Band gaps in crystals of two elements from calculations

I calculated the band gaps of 9 crystals of two elements with HSE06+SOC. The program used was the unnamed code. The results are collected in the table. The structures used here come from an earlier relaxation with PBE. The mean atomic mass is not a calculated result. It follows directly from the chemical formula.

| crystal | structure | band gap (eV) | mean atomic mass (u) |
|---|---|---|---|
| YbO | rock salt | 0.0 | 94.5 |
| YbS | rock salt | 0.3 | 102.6 |
| Si3Sn | P-4m2 | 0.7 | 50.7 |
| HgF2 | fluorite | 2.5 | 79.5 |
| CdF2 | fluorite | 5.0 | 50.1 |
| PbF2 | fluorite | 5.4 | 81.7 |
| ZnF2 | fluorite | 5.6 | 34.5 |
| BaF2 | fluorite | 8.6 | 58.4 |
| SrF2 | fluorite | 8.8 | 41.9 |

Of all crystals in the table, SrF2 has the largest band gap, at 8.8 eV. YbO has the smallest band gap, at 0.0 eV. Crystals with a higher mean atomic mass tend to have a smaller band gap. This is a general trend and not a strict rule. One exception can be seen when PbF2 is compared with Si3Sn. PbF2 has the higher mean atomic mass, 81.7 u against 50.7 u. But its band gap is larger, 5.4 eV against 0.7 eV. One element changes down its group in the series ZnF2 5.6 eV, CdF2 5.0 eV, HgF2 2.5 eV. Along this series, the band gap drops at each step. In mean atomic mass, Si3Sn and CdF2 are very close, at 50.7 u and 50.1 u. In band gap, they are far apart, at 0.7 eV and 5.0 eV.